### Project table of point defects in crystals that contain cobalt with maximum atomic spin moment and density of states near the Fermi level

What follows are 10 point defects in crystals that contain cobalt with their maximum atomic spin moment and density of states near the Fermi level. Every value comes from our own PBE calculations in GPAW 26.7.0.

| crystal | crystal structure | defect | max. spin moment of an atom (μB) | DOS within 0.4 eV of the Fermi level (states/eV per atom) |
|---|---|---|---|---|
| Sr2Co2O5 | P4/mmm | 25% Mn | 3.405 | 0.5 |
| Co2Ag | CdI2 type | 12.5% Au | 1.786 | 0.9 |
| LuYCo4 | F-43m | Y vacancy, cell of 23 atoms | 1.514 | 1.2 |
| HfCo2 | cubic Laves | Co-on-Hf antisite, cell of 24 atoms | 1.256 | 1.3 |
| Co2B | I4/mcm | 12.5% C | 1.116 | 1.0 |
| ScTiCo4 | F-43m | Hf-doped, cell of 24 atoms | 0.943 | 1.3 |
| Al5CoAg2 | P-3m1 | Ge-doped, cell of 32 atoms | 0.680 | 0.4 |
| TiNbCo4 | F-43m | Mo-doped, cell of 24 atoms | 0.467 | 1.6 |
| Al3CoNiRu | P3m1 | 16.7% Pd | 0.132 | 0.5 |
| AlCo | CsCl type | Al-on-Co antisite, cell of 32 atoms | 0.105 | 0.5 |

We see no clear connection between the maximum atomic spin moment and the density of states near the Fermi level in these crystals. No crystal in the table has a density of states near the Fermi level above that of Mo-doped TiNbCo4 (1.6 states/eV per atom) or below that of Ge-doped Al5CoAg2 (0.4 states/eV per atom). Split the table in two: the 3 crystals that contain aluminium average 0.5 states/eV per atom in density of states near the Fermi level, and the rest average 1.1 states/eV per atom.